**Band gaps for a set of crystals of two elements**

The values of band gaps below were calculated, not measured. They cover 9 crystals of two elements and were obtained with MS2 in VASP. The geometries used here were relaxed with rev-vdW-DF2 first. No calculation was needed for the mean atomic mass. The formula gives it.

<table>
<tr><th>crystal</th><th>structure</th><th>band gap (eV)</th><th>mean atomic mass (u)</th></tr>
<tr><td>ZnCl2</td><td>CdI2 type</td><td>4.72</td><td>45</td></tr>
<tr><td>MgCl2</td><td>CdI2 type</td><td>6.31</td><td>32</td></tr>
<tr><td>MoSe2</td><td>P6_3/mmc</td><td>0.96</td><td>85</td></tr>
<tr><td>BN</td><td>P6_3/mmc</td><td>3.96</td><td>12</td></tr>
<tr><td>MnCl2</td><td>CdI2 type</td><td>2.55</td><td>42</td></tr>
<tr><td>PbO</td><td>P4/nmm</td><td>1.20</td><td>112</td></tr>
<tr><td>BN</td><td>P-6m2</td><td>4.73</td><td>12</td></tr>
<tr><td>MoS2</td><td>P6_3/mmc</td><td>1.02</td><td>53</td></tr>
<tr><td>MoTe2</td><td>P6_3/mmc</td><td>0.78</td><td>117</td></tr>
</table>

The largest band gap belongs to MgCl2. The smallest belongs to MoTe2. Where the mean atomic mass is higher, the band gap is usually smaller. The tendency does not hold for MgCl2 and BN (P6_3/mmc). MgCl2 has a higher mean atomic mass (32 u vs. 12 u). Its band gap is nonetheless larger (6.31 eV vs. 3.96 eV). Averaged over the 3 crystals that contain molybdenum, the band gap is 0.92 eV. The remaining crystals give 3.91 eV.